# The maximum atomic spin moment, band gap, density and volume per atom of crystals of space group Cmcm

This table gives calculated values of the maximum atomic spin moment, band gap, density and volume per atom for 9 crystals of space group Cmcm. The calculations were carried out with r2SCAN in VASP 6.6.1.

```
crystal	max. spin moment of an atom (μB)	band gap (eV)	density (g/cm³)	volume per atom (Å³)
SrCuO2	0.55	0.0	5.31	14.3
Fe3NiB2	2.53	0.0	7.62	9.0
CrNO4	1.55	0.0	2.64	13.6
CrSbO4	2.84	1.0	5.39	12.2
VSe	2.48	1.1	5.84	18.5
CrAsO4	2.85	1.4	4.74	11.1
CoSO4	2.73	1.6	3.89	11.0
VZnO3	1.03	1.7	3.90	14.0
CrPO4	2.86	1.7	3.95	10.3
```

A larger volume per atom usually goes together with a smaller maximum atomic spin moment in this table. A case that does not fit is that of CrAsO4 and Fe3NiB2. The volume per atom is 11.1 Å³ for CrAsO4 and 9.0 Å³ for Fe3NiB2, and the maximum atomic spin moment is 2.85 μB and 2.53 μB, so the crystal with the larger volume per atom here has the larger maximum atomic spin moment. Another case that runs against the tendency involves VSe and VZnO3. The volume per atom is larger for VSe, at 18.5 Å³, than for VZnO3, at 14.0 Å³, whereas the maximum atomic spin moment is larger for VSe (2.48 μB) than for VZnO3 (1.03 μB).